Calculations with PBEsol in VASP supplied the entropy at 298 K and density of states at the Fermi level shown here for 7 crystals that contain molybdenum.

```json
[
  {"crystal": "TaMo", "structure": "Cmmm", "entropy at 298 K (J/(K·mol of atoms))": 32.40, "DOS at the Fermi level (states/eV per atom)": 0.653},
  {"crystal": "NbMo", "structure": "Cmmm", "entropy at 298 K (J/(K·mol of atoms))": 29.23, "DOS at the Fermi level (states/eV per atom)": 0.583},
  {"crystal": "WMo", "structure": "Cmmm", "entropy at 298 K (J/(K·mol of atoms))": 30.69, "DOS at the Fermi level (states/eV per atom)": 0.521},
  {"crystal": "HfMo2", "structure": "cubic Laves", "entropy at 298 K (J/(K·mol of atoms))": 33.14, "DOS at the Fermi level (states/eV per atom)": 0.499},
  {"crystal": "MoP", "structure": "NiAs type", "entropy at 298 K (J/(K·mol of atoms))": 22.78, "DOS at the Fermi level (states/eV per atom)": 0.436},
  {"crystal": "MoC", "structure": "WC type", "entropy at 298 K (J/(K·mol of atoms))": 13.15, "DOS at the Fermi level (states/eV per atom)": 0.203},
  {"crystal": "MoSi2", "structure": "I4/mmm", "entropy at 298 K (J/(K·mol of atoms))": 19.54, "DOS at the Fermi level (states/eV per atom)": 0.083}
]
```

Among all entries, HfMo2 shows the highest entropy at 298 K (33.14 J/(K·mol of atoms)) and MoC the lowest (13.15 J/(K·mol of atoms)). Crystals with a higher entropy at 298 K mostly have a higher density of states at the Fermi level as well, though not without exceptions. HfMo2 and NbMo run against this tendency: HfMo2 has the higher entropy at 298 K of the two (33.14 J/(K·mol of atoms) against 29.23 J/(K·mol of atoms)), yet its density of states at the Fermi level is lower (0.499 states/eV per atom against 0.583 states/eV per atom).